**Calculated bulk modulus, mean nearest-neighbour distance and Poisson's ratio of crystals of space group Pmmn**

This table holds calculated bulk modulus, mean nearest-neighbour distance and Poisson's ratio for 14 crystals of space group Pmmn. I ran the calculations in UPET 0.3.1 at the PET-MAD-S 1.6 level.

```
crystal    bulk modulus (GPa)  mean nearest-neighbour distance (Å)  Poisson's ratio
BaSrCl4                  35.1                                 3.05            0.331
Au3Pb                    66.7                                 2.86            0.414
K3AuSi4                  24.3                                 2.76            0.296
Li2Al3Ag3                67.5                                 2.72            0.320
Cu2AgSn                  99.8                                 2.70            0.372
VPdPt                   203.0                                 2.65            0.310
LiAgCl2                  38.9                                 2.59            0.338
TiV                     115.2                                 2.57            0.334
CaCdF4                   97.3                                 2.33            0.348
Zr2CN                   217.0                                 2.30            0.207
YScN2                   163.1                                 2.30            0.178
ScInN2                  192.3                                 2.25            0.247
HfTiC2                  223.5                                 2.21            0.188
ScTiN2                  237.9                                 2.14            0.212
```

- The mean nearest-neighbour distance and the bulk modulus tend to move in opposite directions, with some exceptions.
- I note VPdPt and CaCdF4 as one departure from the rule. The mean nearest-neighbour distance of VPdPt (2.65 Å) is larger than that of CaCdF4 (2.33 Å), and still its bulk modulus, 203.0 GPa, is higher than 97.3 GPa.
- I find another exception in Li2Al3Ag3 versus LiAgCl2. The mean nearest-neighbour distance is larger for Li2Al3Ag3, 2.72 Å against 2.59 Å, but the bulk modulus of Li2Al3Ag3 (67.5 GPa) is higher than that of LiAgCl2 (38.9 GPa).
- The crystals CaCdF4 and Zr2CN have nearly the same mean nearest-neighbour distance (2.33 Å and 2.30 Å), but their bulk modulus differs clearly: 97.3 GPa against 217.0 GPa.